**Point defects in crystals that contain selenium: density of states near the Fermi level and maximum shift of a host atom**

The density of states near the Fermi level and maximum shift of a host atom of 6 point defects in crystals that contain selenium follow. They were calculated with GPAW, using PBE+D3(BJ).

```
crystal,crystal structure,defect,DOS within 0.4 eV of the Fermi level (states/eV per atom),max. shift of a host atom (Å)
TiSe2,CdI2 type,"Li interstitial, −3.6% biaxial strain in the (0001) plane, cell of 28 atoms",0.360,0.064
ZrTiSe2S2,P-3m1,"S vacancy, cell of 23 atoms",0.401,0.269
TaMoSe2S2,P3m1,"Se-on-Mo antisite, cell of 24 atoms",0.498,0.216
NbTeSe,P3m1,"Se interstitial, cell of 37 atoms",0.591,2.167
TiMoSe4,P-6m2,"Mo vacancy, cell of 23 atoms",0.597,0.031
TaVSe4,P-6m2,"V vacancy, cell of 23 atoms",0.683,0.076
```

Of all entries, the Se interstitial in NbTeSe has the largest maximum shift of a host atom: 2.167 Å. At the other end is the Mo vacancy in TiMoSe4, with 0.031 Å. The density of states near the Fermi level does not predict the maximum shift of a host atom here. No clear tendency is visible. Split the table. The 3 crystals that contain titanium average 0.121 Å in maximum shift of a host atom. The others average 0.820 Å.